The table below lists the surface energy, work function and mean nearest-neighbour distance of 10 films with (110) faces that contain boron, all calculated with r2SCAN in VASP.

\begin{tabular}{lrrrrr}
\hline
crystal & crystal structure & film & surface energy (J/m²) & work function (eV) & mean nearest-neighbour distance (Å) \\
\hline
CaB6(110) & Pm-3m & 14.6 Å & 3.13 & 5.125 & 1.86 \\
LaB6(110) & Pm-3m & 8.8 Å & 2.92 & 4.954 & 1.87 \\
SrB6(110) & Pm-3m & 14.8 Å & 3.04 & 4.883 & 1.88 \\
CrB(110) & I4\_1/amd & 5.1 Å & 3.06 & 5.043 & 1.93 \\
WB(110) & I4\_1/amd & 6.6 Å & 2.36 & 4.592 & 2.01 \\
BSi2As(110) & I-42d & 7.2 Å & 1.68 & 4.684 & 2.04 \\
BAs(110) & zinc blende & 5.1 Å & 1.63 & 5.703 & 2.04 \\
AlRe2B2(110) & Cmmm & 11.7 Å & 2.98 & 4.838 & 2.09 \\
BSb(110) & zinc blende & 5.5 Å & 1.32 & 5.255 & 2.25 \\
HfTaB2(110) & P4/mmm & 9.3 Å & 2.29 & 5.022 & 2.30 \\
\hline
\end{tabular}

The surface energy and the mean nearest-neighbour distance are broadly linked in an inverse way, in that crystals with a higher surface energy mostly show a smaller mean nearest-neighbour distance. One exception is CrB(110). Its surface energy of 3.06 J/m² is higher than the 2.92 J/m² of LaB6(110), but its mean nearest-neighbour distance, at 1.93 Å, is larger than that of LaB6(110), at 1.87 Å. Of all the crystals in the table, CaB6(110) has the highest surface energy, at 3.13 J/m², and BSb(110) has the lowest, at 1.32 J/m².